The table lists the gap between filled and empty levels and maximum atomic spin moment of 14 nitrogen-doped crystals, calculated with PBEsol in the unnamed plane-wave code.

| crystal | crystal structure | defect | gap between filled and empty levels (eV) | max. spin moment of an atom (μB) |
|---|---|---|---|---|
| AlHO2 | Pa-3 | N-doped, cell of 32 atoms | 0.84 | 0.300 |
| MgZn6CdO8 | Cm | N-doped, cell of 32 atoms | 0.00 | 0.334 |
| CsBe2BO3F2 | R32 | N-doped, cell of 36 atoms | 1.34 | 0.398 |
| MoO3 | P2_1/c | N-doped, cell of 32 atoms | 0.07 | 0.399 |
| SrTiO3 | cubic perovskite | N-doped, cell of 40 atoms | 0.00 | 0.431 |
| Na3InP2O8 | C2/m | N-doped, cell of 42 atoms | 0.68 | 0.489 |
| ThO2 | I4/mmm | N-doped, −2% biaxial strain in the (001) plane, cell of 24 atoms | 0.00 | 0.532 |
| SiGeO4 | C222_1 | N-doped, cell of 24 atoms | 0.85 | 0.532 |
| ScInCdO4 | R3m | N-doped, cell of 28 atoms | 0.67 | 0.544 |
| Nb2O5 | C2/c | N-doped, cell of 28 atoms | 0.88 | 0.555 |
| Al3GaO6 | Cm | N-doped, cell of 30 atoms | 1.06 | 0.563 |
| Zr3GeO8 | Cmmm | N-doped, cell of 24 atoms | 0.62 | 0.570 |
| Li7BiO6 | R3 | N-doped, cell of 28 atoms | 0.60 | 0.616 |
| PbO2 | Pa-3 | N-doped, cell of 48 atoms | 0.00 | 0.783 |

In this table, gap between filled and empty levels and maximum atomic spin moment show no clear relation. The gap between filled and empty levels hardly separates N-doped AlHO2 (0.84 eV) from N-doped SiGeO4 (0.85 eV), but the maximum atomic spin moment does: 0.300 μB against 0.532 μB.